The following table contains calculated net spin moment per atom, density of states near the Fermi level and mean nearest-neighbour distance for 8 crystals of space group P4mm that contain oxygen. All calculations used PBE and were run in VASP. No conclusion about the synthesis of these crystals can be drawn from calculations of this type, and some of the structures exist only on paper.

```
crystal    net moment per atom (μB)  DOS within 0.2 eV of the Fermi level (states/eV per atom)  mean nearest-neighbour distance (Å)
FeIrBi2O6                     0.469                                                       0.45                                2.062
Mg2ZnCuO4                     0.099                                                       0.21                                2.116
CoIrBi2O6                     0.322                                                       0.69                                2.059
ZrRuPb2O6                     0.192                                                       0.29                                2.134
V2SeI2O                       0.533                                                       0.88                                2.554
MnBiSO2                       0.800                                                       0.14                                2.148
InNiO3                        0.125                                                       0.35                                1.952
MnBiO3                        0.792                                                       0.15                                2.040
```

V2SeI2O shows the highest density of states near the Fermi level of all entries, 0.88 states/eV per atom. At the other end of the range lies MnBiSO2, with 0.14 states/eV per atom. We find no consistent trend linking the density of states near the Fermi level to the net spin moment per atom among the entries listed.